## Band gaps of crystals that contain tin

The table below lists the band gaps of 9 crystals that contain tin, as calculated with r2SCAN0 in VASP. A prior relaxation with HSE06 provided the crystal structures on which these calculations are based. While the other values are calculated, the mean atomic mass is simply obtained from the chemical formula.

```json
[
  {"crystal": "Cu2ZnSnS4 (I-4)", "mean atomic mass (u)": 54.93, "band gap (eV)": 2.35},
  {"crystal": "ZnCdCu4Sn2S8 (C2)", "mean atomic mass (u)": 57.87, "band gap (eV)": 2.22},
  {"crystal": "Na4TiZn2SnSe6S2 (Cm)", "mean atomic mass (u)": 57.95, "band gap (eV)": 2.54},
  {"crystal": "BaSrSnO4 (Cmc2_1)", "mean atomic mass (u)": 58.24, "band gap (eV)": 5.62},
  {"crystal": "CdCu2SnS4 (I-4)", "mean atomic mass (u)": 60.81, "band gap (eV)": 2.11},
  {"crystal": "BaSnO3 (cubic perovskite)", "mean atomic mass (u)": 60.81, "band gap (eV)": 3.88},
  {"crystal": "Na2ZnSnSe3S (Cm)", "mean atomic mass (u)": 62.38, "band gap (eV)": 2.31},
  {"crystal": "ZnAg2SnS4 (I-42m)", "mean atomic mass (u)": 66.01, "band gap (eV)": 2.31},
  {"crystal": "BaSnPbO4 (Cmc2_1)", "mean atomic mass (u)": 75.32, "band gap (eV)": 5.12}
]
```

The largest band gap in this set belongs to BaSrSnO4 (5.62 eV), and the smallest band gap belongs to CdCu2SnS4 (2.11 eV). The values for mean atomic mass and band gap appear unrelated in this table. The comparison of Na4TiZn2SnSe6S2 with BaSrSnO4 shows that nearly equal mean atomic mass (57.95 u against 58.24 u) can come with a clearly different band gap (2.54 eV against 5.62 eV).